### Results for point defects in crystals that contain oxygen: maximum gap near the Fermi level and maximum atomic spin moment

The following table holds calculated values of the maximum gap near the Fermi level and maximum atomic spin moment for 9 point defects in crystals that contain oxygen. The calculations were done with PBEsol+U in VASP. The calculations were done on structures that had previously been relaxed with PBE.

```
crystal    crystal structure                        defect  max. gap near the Fermi level (eV)  max. spin moment of an atom (μB)
TiMn2SnO6                 R3    Bi-doped, cell of 40 atoms                                 1.5                             4.635
Mn3O4               I4_1/amd    Cd-doped, cell of 28 atoms                                 0.8                             4.569
NbFeO4                  Cmmm     F-doped, cell of 36 atoms                                 1.0                             4.290
FeBO3                   R-3c    Zn-doped, cell of 40 atoms                                 2.0                             4.268
SrHfO3                I4/mcm     V-doped, cell of 40 atoms                                 1.4                             1.075
Zn5CdO6                 P3m1    Cu-doped, cell of 36 atoms                                 0.4                             0.811
MgZnO2                  Cmmm  Mg vacancy, cell of 31 atoms                                 2.2                             0.339
HfTi3O8                 Cmmm    Nb-doped, cell of 24 atoms                                 2.0                             0.309
CaCu2O2             I4_1/amd                         25% N                                 1.3                             0.206
```

No clear tendency is found when the maximum atomic spin moment is compared with the maximum gap near the Fermi level in this set. Of all crystals listed, the Mg vacancy in MgZnO2 has the largest maximum gap near the Fermi level, at 2.2 eV, and Cu-doped Zn5CdO6 the smallest, at 0.4 eV.